# Oxygen vacancies in crystals that contain oxygen and their maximum atomic spin moment and density of states near the Fermi level

The table lists the maximum atomic spin moment and density of states near the Fermi level of 9 oxygen vacancies in crystals that contain oxygen, calculated with r2SCAN in the unnamed plane-wave code. The geometries come from an earlier relaxation with PBEsol.

<table>
<tr><th>crystal</th><th>crystal structure</th><th>defect</th><th>max. spin moment of an atom (μB)</th><th>DOS within 0.4 eV of the Fermi level (states/eV per atom)</th></tr>
<tr><td>VClO</td><td>–</td><td>O vacancy, sheet, cell of 23 atoms</td><td>1.58</td><td>0.454</td></tr>
<tr><td>Na2IrO3</td><td>C2/m</td><td>O vacancy (site 2 of 2), cell of 35 atoms</td><td>0.46</td><td>0.334</td></tr>
<tr><td>LiMg6MnO8</td><td>P4/mmm</td><td>O vacancy (next to 2 Li and 4 Mg), cell of 31 atoms</td><td>3.78</td><td>0.080</td></tr>
<tr><td>Mg6ZnCrO8</td><td>P4/mmm</td><td>O vacancy (next to 2 Cr and 4 Mg), cell of 31 atoms</td><td>3.11</td><td>0.050</td></tr>
<tr><td>Sr3Fe2CuO6</td><td>P4/mmm</td><td>O vacancy (next to 2 Fe), cell of 47 atoms</td><td>3.18</td><td>0.239</td></tr>
<tr><td>MnInO3</td><td>P6_3/mmc</td><td>O vacancy (4-fold site), cell of 29 atoms</td><td>3.54</td><td>0.107</td></tr>
<tr><td>VPbO3</td><td>P4mm</td><td>O vacancy (1-fold site), cell of 29 atoms</td><td>1.73</td><td>0.139</td></tr>
<tr><td>KLaTaFeO6</td><td>P4mm</td><td>O vacancy (site 2 of 4), cell of 29 atoms</td><td>3.58</td><td>0.173</td></tr>
<tr><td>NbVO4</td><td>I4_1md</td><td>O vacancy (next to 1 Nb and 2 V), cell of 35 atoms</td><td>1.51</td><td>0.259</td></tr>
</table>

- The density of states near the Fermi level mostly decreases as the maximum atomic spin moment increases, so a larger maximum atomic spin moment usually means a lower density of states near the Fermi level.
- A departure from this pattern appears for the O vacancy in KLaTaFeO6 and the O vacancy in Mg6ZnCrO8. The maximum atomic spin moment is larger for the O vacancy in KLaTaFeO6 (3.58 μB) than for the O vacancy in Mg6ZnCrO8 (3.11 μB), yet the density of states near the Fermi level is higher for the O vacancy in KLaTaFeO6 (0.173 states/eV per atom) than for the O vacancy in Mg6ZnCrO8 (0.050 states/eV per atom).
- The O vacancy in Sr3Fe2CuO6 and the O vacancy in VPbO3 likewise run against the tendency. With 3.18 μB, the O vacancy in Sr3Fe2CuO6 has a larger maximum atomic spin moment than the O vacancy in VPbO3, which has 1.73 μB. Nevertheless, the density of states near the Fermi level of the O vacancy in Sr3Fe2CuO6 is higher: 0.239 states/eV per atom versus 0.139 states/eV per atom.
- A mean density of states near the Fermi level of 0.284 states/eV per atom is found for the 3 crystals that contain vanadium, while the other crystals average 0.164 states/eV per atom.
- Across the table, the density of states near the Fermi level spans from 0.050 states/eV per atom for the O vacancy in Mg6ZnCrO8 up to 0.454 states/eV per atom for the O vacancy in VClO.